## Calculated formation energy, net spin moment per atom and volume per atom of crystals that contain nickel

For 16 crystals that contain nickel, the table lists formation energy, net spin moment per atom and volume per atom. These are calculated values, obtained with PBE+D3(BJ) in VASP 6.6.1. The mean atomic mass isn't a calculated result, of course: it follows directly from the formula.

| crystal | structure | formation energy (eV/atom) | net moment per atom (μB) | mean atomic mass (u) | volume per atom (Å³) |
|---|---|---|---|---|---|
| CoNiO4 | R-3m | -0.7845 | 0.163 | 30.3 | 10.15 |
| FeNiO4 | R-3m | -0.9099 | 0.333 | 29.8 | 10.31 |
| CrNiO4 | C2/m | -1.1870 | 0.333 | 29.1 | 10.48 |
| Co3Ni2Si3Ge2 | Cmmm | -0.3795 | 0.166 | 52.4 | 11.92 |
| ZnNiBrN | R3m | 0.1556 | 0.460 | 54.5 | 13.80 |
| VNiS4 | P-6m2 | -0.5740 | 0.066 | 39.6 | 16.18 |
| NiPSeS2 | C2 | -0.2631 | 0.351 | 46.6 | 18.60 |
| NiRhCl6 | C2 | -0.6689 | 0.125 | 46.8 | 21.24 |
| NiIrCl6 | C2 | -0.6204 | 0.125 | 58.0 | 21.59 |
| NiRuCl6 | C2 | -0.6610 | 0.000 | 46.6 | 21.70 |
| NiOsCl6 | C2 | -0.5897 | 0.000 | 57.7 | 22.08 |
| TiNiCl6 | R3 | -1.2892 | 0.250 | 39.9 | 22.30 |
| NiBr2 | R-3m | -0.5866 | 0.667 | 72.8 | 23.12 |
| NiICl | R3m | -0.5190 | 0.667 | 73.7 | 23.82 |
| NiIBr | R3m | -0.4937 | 0.000 | 88.5 | 25.17 |
| Ni3CuI8 | C2/m | -0.4004 | 0.436 | 104.6 | 27.88 |

The table suggests that the mean atomic mass tends to be higher in crystals whose volume per atom is larger, at least as a rule. There are exceptions, such as TiNiCl6 compared with ZnNiBrN. The volume per atom is larger for TiNiCl6, at 22.30 Å³ rather than 13.80 Å³, and yet the mean atomic mass is lower, at 39.9 u rather than 54.5 u. The same happens with NiPSeS2 and Co3Ni2Si3Ge2. NiPSeS2 has the larger volume per atom, at 18.60 Å³ compared with 11.92 Å³, and yet its mean atomic mass is lower, at 46.6 u compared with 52.4 u for Co3Ni2Si3Ge2.